### Results for single layers: band gap, ionisation energy and electron affinity

Each row below is one of 14 single layers, with its band gap, ionisation energy and electron affinity as calculated by VASP using r2SCAN. The geometries going into these calculations come from a prior relaxation with PBE.

| crystal | band gap (eV) | ionisation energy (eV) | electron affinity (eV) |
|---|---|---|---|
| CaZnH4O4 | 3.5 | 4.6 | 1.101 |
| PbCl2 | 3.5 | 7.7 | 4.182 |
| CaCdH4O4 | 3.5 | 4.9 | 1.389 |
| In2TlI3 | 2.6 | 5.1 | 2.500 |
| Al4Ga2Se3S3 | 2.4 | 6.2 | 3.818 |
| CdSnBr6 | 2.4 | 7.6 | 5.191 |
| CaHgH4O4 | 2.3 | 4.6 | 2.335 |
| MgSbSe3 | 1.4 | 6.3 | 4.934 |
| Bi4TeS5 | 1.3 | 6.5 | 5.222 |
| Bi2Se3 | 1.2 | 6.3 | 5.080 |
| GeTe | 0.9 | 4.3 | 3.405 |
| Ge2Sb2S5 | 0.8 | 5.6 | 4.838 |
| InBiTe2Se | 0.7 | 5.6 | 4.946 |
| TiSnS4 | 0.4 | 6.7 | 6.384 |

Looking at ionisation energy and electron affinity side by side, most crystals with a higher ionisation energy also show a larger electron affinity. One exception is PbCl2. Its ionisation energy is higher than that of Bi2Se3 (7.7 eV against 6.3 eV), yet its electron affinity is smaller (4.182 eV against 5.080 eV). At the upper end of the ionisation energy range is PbCl2, with 7.7 eV. At the lower end is GeTe, with 4.3 eV.